For each of 21 crystals of space group R3m, we calculated the density and minimum direct gap with PBEsol, using VASP 6.6.1.

| crystal | density (g/cm³) | minimum direct gap (eV) |
|---|---|---|
| MgZnCd3Te5 | 5.40 | 0.84 |
| MgZn2S3 | 3.43 | 2.31 |
| VGaC2 | 5.08 | 1.38 |
| SrAlInO4 | 5.22 | 2.13 |
| YSc2Al2N5 | 4.72 | 1.20 |
| Ga7As6P | 5.15 | 0.56 |
| KInPI | 4.29 | 1.14 |
| Si3GeO8 | 2.19 | 4.76 |
| AlGa6As5P2 | 4.76 | 0.75 |
| Al5In2P7 | 3.17 | 1.83 |
| Al6GaN7 | 3.69 | 3.22 |
| Hg3PbS4 | 7.07 | 0.27 |
| Cs2TiBr3Cl3 | 3.86 | 1.71 |
| MgBe3Se2S2 | 3.25 | 2.52 |
| BaSrAsI | 4.71 | 1.26 |
| HgPbAsBr | 6.60 | 1.10 |
| Mg2Cd5S7 | 4.10 | 1.33 |
| ScTlSeS | 6.33 | 1.20 |
| KClO3 | 2.51 | 5.02 |
| Be3CdSe2S2 | 4.20 | 1.17 |
| MgZn2CdS4 | 3.84 | 1.59 |

Of all the crystals in the table, Hg3PbS4 has the highest density (7.07 g/cm³) and Si3GeO8 has the lowest density (2.19 g/cm³). On the whole, the larger the minimum direct gap, the lower the density. The trend has exceptions. SrAlInO4 has a larger minimum direct gap than Be3CdSe2S2 (2.13 eV against 1.17 eV), yet its density, 5.22 g/cm³, is higher than that of Be3CdSe2S2, 4.20 g/cm³. Averaged over the 3 crystals that contain oxygen, the density is 3.31 g/cm³. For the remaining crystals the mean is 4.65 g/cm³.

Some of the crystals considered here exist only on paper, and calculations like these do not show which of them can be made.